I computed band gaps for 10 crystals that contain oxygen with HSE06, using VASP. The results are in the table. The geometries come from an earlier PBEsol relaxation. The mean atomic mass is not computed. I derived it from the formula.

```
crystal              band gap (eV)  mean atomic mass (u)
MgZn3O4 (Pm-3m)                3.0                    36
YVO4 (I4_1/amd)                4.5                    34
WO3 (Pbcm)                     2.3                    58
TiSi3O8 (Immm)                 3.6                    22
Sn2CO6 (C222)                  3.5                    38
Li2Ta2PbO7 (I4/mmm)            3.5                    58
AgNbO3 (P4/mbm)                2.0                    50
CsRb7O4 (R3m)                  1.6                    66
GaCuO2 (R-3m)                  2.4                    41
Li2TiMoO6 (R3)                 4.6                    25
```

The band gap ranges from 1.6 eV for CsRb7O4 to 4.6 eV for Li2TiMoO6. Crystals with a higher mean atomic mass mostly have a smaller band gap. One exception: Li2Ta2PbO7 has a higher mean atomic mass than GaCuO2, 58 u against 41 u, but its band gap is larger, 3.5 eV against 2.4 eV.